**Maximum atomic spin moment and density of states near the Fermi level of point defects in crystals that contain cobalt: calculated values**

Using FLEUR MaX-R8.1 at the LDA (VWN) level, the maximum atomic spin moment and density of states near the Fermi level were worked out for 7 point defects in crystals that contain cobalt, as the table shows. All crystal structures had been relaxed beforehand using PBEsol.

```
crystal       crystal structure    defect  max. spin moment of an atom (μB)  DOS within 0.4 eV of the Fermi level (states/eV per atom)
Co3NiSi4                 P4/mmm  16.7% Fe                              0.82                                                       0.70
Co5Ru2Si2Ge2               P3m1    20% Al                              0.96                                                       0.89
Co3Rh3Ru2                  P3m1  16.7% Zn                              1.72                                                       1.23
Co2Pt3Ir                  P-3m1  16.7% Pd                              1.87                                                       1.26
Fe3Co                    P4/mmm    25% Mn                              2.34                                                       1.03
MnCoSn2                 Heusler    25% Pb                              2.91                                                       1.07
CoNiPt2                    Cmmm    25% Fe                              2.93                                                       1.31
```

The density of states near the Fermi level and the maximum atomic spin moment tended to go up together in this table. One exception was Co3Rh3Ru2 with 16.7% Zn compared with Fe3Co with 25% Mn. Its density of states near the Fermi level was higher, at 1.23 states/eV per atom versus 1.03 states/eV per atom, but its maximum atomic spin moment, at 1.72 μB, was smaller than the 2.34 μB of Fe3Co with 25% Mn. At one end of the range was CoNiPt2 with 25% Fe, with a density of states near the Fermi level of 1.31 states/eV per atom. At the other was Co3NiSi4 with 16.7% Fe, with 0.70 states/eV per atom.